**Computed band gap, electron affinity and ionisation energy of selected films with (010) faces**

We report calculated band gap, electron affinity and ionisation energy for 16 films with (010) faces. Calculations used PBE in GPAW.

```json
[
  {"crystal": "Ag2O3(010)", "crystal structure": "Fdd2", "film": "6.5 Å", "band gap (eV)": 0.15, "electron affinity (eV)": 6.47, "ionisation energy (eV)": 6.6},
  {"crystal": "GeSnTeS(010)", "crystal structure": "Cm", "film": "6.3 Å", "band gap (eV)": 0.52, "electron affinity (eV)": 4.13, "ionisation energy (eV)": 4.7},
  {"crystal": "Sc4InN5(010)", "crystal structure": "Immm", "film": "4.6 Å", "band gap (eV)": 1.08, "electron affinity (eV)": 2.79, "ionisation energy (eV)": 3.9},
  {"crystal": "Al2In2BP5(010)", "crystal structure": "Cm", "film": "7.7 Å", "band gap (eV)": 1.23, "electron affinity (eV)": 4.19, "ionisation energy (eV)": 5.4},
  {"crystal": "ZnCd2SeS2(010)", "crystal structure": "Imm2", "film": "6.2 Å", "band gap (eV)": 1.52, "electron affinity (eV)": 4.14, "ionisation energy (eV)": 5.7},
  {"crystal": "AlGa2Sb2As(010)", "crystal structure": "Imm2", "film": "4.3 Å", "band gap (eV)": 1.08, "electron affinity (eV)": 3.85, "ionisation energy (eV)": 4.9},
  {"crystal": "Ge4SnTe4S(010)", "crystal structure": "Cm", "film": "4.2 Å", "band gap (eV)": 0.87, "electron affinity (eV)": 3.91, "ionisation energy (eV)": 4.8},
  {"crystal": "MgTiCu2O4(010)", "crystal structure": "C2/m", "film": "4.6 Å", "band gap (eV)": 0.16, "electron affinity (eV)": 4.27, "ionisation energy (eV)": 4.4},
  {"crystal": "MgV2O6(010)", "crystal structure": "C2/m", "film": "5.2 Å", "band gap (eV)": 2.51, "electron affinity (eV)": 5.11, "ionisation energy (eV)": 7.6},
  {"crystal": "GaInAs2(010)", "crystal structure": "Cm", "film": "8.4 Å", "band gap (eV)": 0.94, "electron affinity (eV)": 4.00, "ionisation energy (eV)": 4.9},
  {"crystal": "ZnCdO2(010)", "crystal structure": "Cm", "film": "8.6 Å", "band gap (eV)": 0.75, "electron affinity (eV)": 4.97, "ionisation energy (eV)": 5.7},
  {"crystal": "Zn2CdSe3(010)", "crystal structure": "Imm2", "film": "18.7 Å", "band gap (eV)": 1.19, "electron affinity (eV)": 4.50, "ionisation energy (eV)": 5.7},
  {"crystal": "Ta2O5(010)", "crystal structure": "–", "film": "13 Å, O at the surface", "band gap (eV)": 0.76, "electron affinity (eV)": 4.84, "ionisation energy (eV)": 5.6},
  {"crystal": "TaNbO5(010)", "crystal structure": "P2_1/m", "film": "3.9 Å", "band gap (eV)": 2.75, "electron affinity (eV)": 4.02, "ionisation energy (eV)": 6.8},
  {"crystal": "HfTiS4(010)", "crystal structure": "Pc", "film": "18.6 Å", "band gap (eV)": 0.70, "electron affinity (eV)": 5.30, "ionisation energy (eV)": 6.0},
  {"crystal": "Mg3ZnO4(010)", "crystal structure": "C2/m", "film": "6.0 Å", "band gap (eV)": 1.50, "electron affinity (eV)": 3.34, "ionisation energy (eV)": 4.8}
]
```

Ag2O3(010) has the largest electron affinity in the table (6.47 eV), and Sc4InN5(010) has the smallest electron affinity (2.79 eV). A larger electron affinity is mostly accompanied by a higher ionisation energy.

For Ta2O5(010) and TaNbO5(010) the trend does not hold: Ta2O5(010) has the larger electron affinity (4.84 eV, 4.02 eV for TaNbO5(010)), and its ionisation energy of 5.6 eV is lower than the 6.8 eV of TaNbO5(010). A further deviation occurs for MgTiCu2O4(010) and AlGa2Sb2As(010). With electron affinity values of 4.27 eV and 3.85 eV, MgTiCu2O4(010) has the larger electron affinity, yet its ionisation energy (4.4 eV) is lower than that of AlGa2Sb2As(010) (4.9 eV). Despite similar electron affinity (4.00 eV for GaInAs2(010), 4.02 eV for TaNbO5(010)), the ionisation energy differs markedly: 4.9 eV against 6.8 eV. For the subset of 3 crystals that contain indium, the mean electron affinity is 3.66 eV. For the remaining crystals it is 4.53 eV.